### Results for crystals that contain germanium: formation energy, density and net spin moment per atom

In VASP 6.6.1, we ran PBEsol calculations on 10 crystals that contain germanium. The table holds the resulting formation energy, density and net spin moment per atom.

| crystal | structure | formation energy (eV/atom) | density (g/cm³) | net moment per atom (μB) |
|---|---|---|---|---|
| MnFe2CuGe2 | P3m1 | −0.06 | 8.66 | 0.92 |
| Nd2HgGeO6 | P4/mmm | −1.90 | 8.30 | 0.67 |
| Co6Ni2Si3Ge | Pm | −0.48 | 8.22 | 0.17 |
| Co5Pt3SiGe3 | P3m1 | −0.28 | 12.31 | 0.14 |
| Fe2Ge | P6_3/mmc | −0.10 | 8.74 | 1.15 |
| Ti3Co2PdGe3 | Amm2 | −0.68 | 7.76 | 0.07 |
| ZrCoGe2 | Pmc2_1 | −0.38 | 7.78 | 0.03 |
| MnCoNiGe | F-43m | −0.22 | 8.84 | 1.12 |
| EuGeSb2 | P3m1 | −0.04 | 6.00 | 1.92 |
| CrFeGe | P6_3/mmc | 0.06 | 8.07 | 1.34 |

With 0.06 eV/atom, the formation energy of CrFeGe is the highest in this table. The formation energy of Nd2HgGeO6, −1.90 eV/atom, is the lowest. Crystals with a higher formation energy tend to have a larger net spin moment per atom as well. ZrCoGe2 and Nd2HgGeO6 go against this tendency. The formation energy is −0.38 eV/atom for ZrCoGe2 and −1.90 eV/atom for Nd2HgGeO6, so it is higher for ZrCoGe2, but the net spin moment per atom of ZrCoGe2 is smaller: 0.03 μB compared with 0.67 μB. Averaged over the 3 crystals that contain iron, the formation energy comes to −0.03 eV/atom. The other crystals average −0.57 eV/atom.